### Calculated shear modulus and mean nearest-neighbour distance of crystals that contain zinc

Below are the shear modulus and mean nearest-neighbour distance of 10 crystals that contain zinc. None of these numbers comes from experiment. They were all calculated in MACE 0.3.16 at the MACE-MPA-0 level.

\begin{tabular}{lrrr}
\hline
crystal & structure & shear modulus (GPa) & mean nearest-neighbour distance (Å) \\
\hline
ZnCdHgTe3 & Imm2 & 15 & 2.790 \\
MgZnSe2 & Cm & 20 & 2.522 \\
Zn3CdSeS3 & Amm2 & 25 & 2.417 \\
Zn4TeS3 & Cm & 26 & 2.403 \\
Zn2SeS & R3m & 29 & 2.391 \\
VZnAs & C2 & 33 & 2.521 \\
MgZnCdO3 & C2/m & 53 & 2.133 \\
MgZnAl3InO8 & Cm & 70 & 1.927 \\
Mg3ZnCoO5 & Imm2 & 79 & 2.135 \\
HfZn2SnO6 & P2\_1/c & 83 & 2.046 \\
\hline
\end{tabular}

Now compare shear modulus and mean nearest-neighbour distance. Crystals with a higher shear modulus mostly have a smaller mean nearest-neighbour distance. This is a tendency, not a strict rule. The trend does not hold for every pair. Compare VZnAs with Zn4TeS3. The shear modulus of VZnAs is 33 GPa, that of Zn4TeS3 is 26 GPa. But the mean nearest-neighbour distance of VZnAs is larger, at 2.521 Å against 2.403 Å. For ZnCdHgTe3 the mean nearest-neighbour distance is 2.790 Å. No crystal in the table goes above that. For MgZnAl3InO8 it is 1.927 Å, and none goes below.

A word of caution. These calculations do not show whether a crystal can be made. Some of the crystals here exist only on paper.